# Computed density of states near the Fermi level and work function for a set of films that contain oxygen

The table lists the density of states near the Fermi level and work function of 10 films that contain oxygen. We calculate all values with LDA in VASP. A preceding relaxation with r2SCAN provides the crystal structures used here.

| crystal | crystal structure | film | DOS within 0.2 eV of the Fermi level (states/eV per atom) | work function (eV) |
|---|---|---|---|---|
| Pt3O4(111) | Pm-3n | 8.1 Å | 0.882 | 5.8 |
| AuO(001) | C2/c | 7.7 Å | 0.827 | 6.2 |
| CuO(101) | P4_2/mmc | 7.6 Å | 0.711 | 5.8 |
| IrO2(101) | rutile | 10.3 Å | 0.567 | 5.6 |
| Ba2IrO4(001) | I4/mmm | 6.6 Å | 0.549 | 2.4 |
| Ba2MoO4(001) | I4/mmm | 6.7 Å | 0.548 | 1.4 |
| RuO2(001) | rutile | 7.7 Å | 0.506 | 4.8 |
| Sr2CrO4(001) | I4/mmm | 12.6 Å | 0.410 | 2.7 |
| LiTiO2(001) | I4_1/amd | 6.3 Å | 0.286 | 2.8 |
| Ba2PdO3(001) | Immm | 6.6 Å | 0.181 | 2.6 |

The work function and the density of states near the Fermi level follow a common trend: where the work function is larger, the density of states near the Fermi level is usually higher too. One exception is LiTiO2(001): its work function is larger than that of Ba2IrO4(001) (2.8 eV against 2.4 eV), yet its density of states near the Fermi level is lower (0.286 states/eV per atom against 0.549 states/eV per atom). For the 3 entries that contain barium, the average work function comes to 2.1 eV, while the remaining entries average 4.8 eV. Of all entries, AuO(001) shows the largest work function, at 6.2 eV, while Ba2MoO4(001) shows the smallest work function, at 1.4 eV.